# Density of states near the Fermi level and work function of films with (100) faces

Using rev-vdW-DF2 in VASP, density of states near the Fermi level and work function were calculated for 11 films with (100) faces, and the table gives the results. All structures come from an earlier relaxation with r2SCAN, a different method.

```
crystal          crystal structure    film  DOS within 0.2 eV of the Fermi level (states/eV per atom)  work function (eV)
ThSb2(100)                  P4/nmm  10.9 Å                                                        0.5               4.286
TiNbSi2Ge2(100)                 C2   8.5 Å                                                        0.5               4.459
NbAl3(100)                  I4/mmm   5.7 Å                                                        0.7               4.557
YRu2Si2(100)                I4/mmm   4.1 Å                                                        1.0               4.563
TiWSi2(100)                 Pmn2_1   7.9 Å                                                        0.8               4.566
TaW2Mo2(100)                  C2/m  19.4 Å                                                        0.6               4.612
InBiS2(100)                 P2_1/m  12.5 Å                                                        0.1               4.716
VNi2(100)                     Immm   3.7 Å                                                        1.5               4.746
NiGe(100)                     Pnma  10.6 Å                                                        0.5               4.836
Pt2SiGe(100)                  Pmma   4.9 Å                                                        0.2               5.145
RuWO4(100)                    Cmmm  13.5 Å                                                        0.6               5.929
```

The density of states near the Fermi level does not follow the work function in any clear way across these crystals. At the top of the range, VNi2(100) reaches a density of states near the Fermi level of 1.5 states/eV per atom. At the bottom stands InBiS2(100) with 0.1 states/eV per atom. A clear contrast appears between InBiS2(100) and VNi2(100): nearly equal in work function (4.716 eV, 4.746 eV), they differ in density of states near the Fermi level (0.1 states/eV per atom, 1.5 states/eV per atom).